**Table of maximum zone-centre phonon frequency without LO shift and density: crystals of space group P4mm that contain bismuth**

SevenNet calculations with SevenNet-0 gave the maximum zone-centre phonon frequency without LO shift and density of the 7 crystals of space group P4mm that contain bismuth set out in the table.

| crystal | max. phonon at Γ, no LO shift (cm⁻¹) | density (g/cm³) |
|---|---|---|
| SrCaRe2Bi4 | 159.6 | 10.163 |
| SrCaFe2Bi4 | 172.7 | 8.274 |
| LaAg2BiSe2O2 | 399.9 | 7.759 |
| CrIrBi2O6 | 573.2 | 9.701 |
| Li2Pt4BiAsO8 | 577.3 | 9.451 |
| NaPb2BiO6 | 605.8 | 7.423 |
| K3Nb2BiO9 | 714.5 | 5.174 |

Where the maximum zone-centre phonon frequency without LO shift is higher, the density is mostly lower, though not in every case. CrIrBi2O6 goes against this: its maximum zone-centre phonon frequency without LO shift is higher than that of SrCaFe2Bi4 (573.2 cm⁻¹ against 172.7 cm⁻¹), yet its density is higher (9.701 g/cm³ against 8.274 g/cm³). A further case: Li2Pt4BiAsO8 has a higher maximum zone-centre phonon frequency without LO shift than LaAg2BiSe2O2 (577.3 cm⁻¹ as opposed to 399.9 cm⁻¹), and yet the density of Li2Pt4BiAsO8, 9.451 g/cm³, is higher than that of LaAg2BiSe2O2, 7.759 g/cm³. The highest maximum zone-centre phonon frequency without LO shift in the table belongs to K3Nb2BiO9 (714.5 cm⁻¹), and the lowest to SrCaRe2Bi4 (159.6 cm⁻¹).